The mean nearest-neighbour distance and surface energy in this table were calculated for 7 films that contain palladium with PBE. The calculations were run in CP2K.

| crystal | crystal structure | film | mean nearest-neighbour distance (Å) | surface energy (J/m²) |
|---|---|---|---|---|
| PdTe2(10-10) | CdI2 type | 7.1 Å | 2.70 | 0.32 |
| Cu2Pd5(100) | C2/m | 5.5 Å | 2.63 | 1.54 |
| NiPd2IrGe2(010) | P2_1/m | 3.8 Å | 2.48 | 1.43 |
| Pd2SiGe(100) | Pmn2_1 | 5.2 Å | 2.45 | 1.12 |
| PdSn2Pb2(100) | P2/c | 12.0 Å | 2.87 | 0.27 |
| PdIr(110) | P4/mmm | 7.8 Å | 2.67 | 2.15 |
| PdSe2(001) | Pa-3 | 12.5 Å | 2.50 | 0.25 |

The mean nearest-neighbour distance is largest for PdSn2Pb2(100) and smallest for Pd2SiGe(100), with values of 2.87 Å and 2.45 Å. For the crystals listed, the surface energy and the mean nearest-neighbour distance appear to be unrelated in any clear way.